Calculations with PET-OMat-S, run in UPET, provide the lattice parameter b, Debye temperature and lattice parameter c of the 9 crystals of space group Aem2 that contain selenium listed below.

\begin{tabular}{lrrr}
\hline
crystal & b (Å) & elastic Debye temperature (K) & c (Å) \\
\hline
GaCuSiSe4 & 8.067 & 240.8 & 10.417 \\
Ag2HgGeTe3Se & 9.027 & 152.5 & 12.598 \\
CdAg2SnTe2Se2 & 9.146 & 147.5 & 12.469 \\
BeCu2SnSe4 & 7.946 & 242.2 & 11.230 \\
TiZnCu2Se2S2 & 7.910 & 231.9 & 10.963 \\
In2CuAgSe4 & 8.484 & 189.6 & 12.127 \\
CuAgHgGeSe4 & 8.525 & 182.3 & 11.681 \\
CdAg2SnSe4 & 8.783 & 160.8 & 12.308 \\
ZrZnCu2Se4 & 8.222 & 178.3 & 11.549 \\
\hline
\end{tabular}

- As a rule, those crystals whose lattice parameter b is larger also have a lattice parameter c that is larger.
- An exception is GaCuSiSe4 compared with BeCu2SnSe4. Its lattice parameter b is larger: 8.067 Å versus 7.946 Å. Its lattice parameter c is smaller: 10.417 Å versus 11.230 Å.
- The 5 crystals that contain silver have a mean lattice parameter c of 12.237 Å, compared with 11.040 Å for the others.
- The lattice parameter c is largest for Ag2HgGeTe3Se, with 12.598 Å, and smallest for GaCuSiSe4, with 10.417 Å.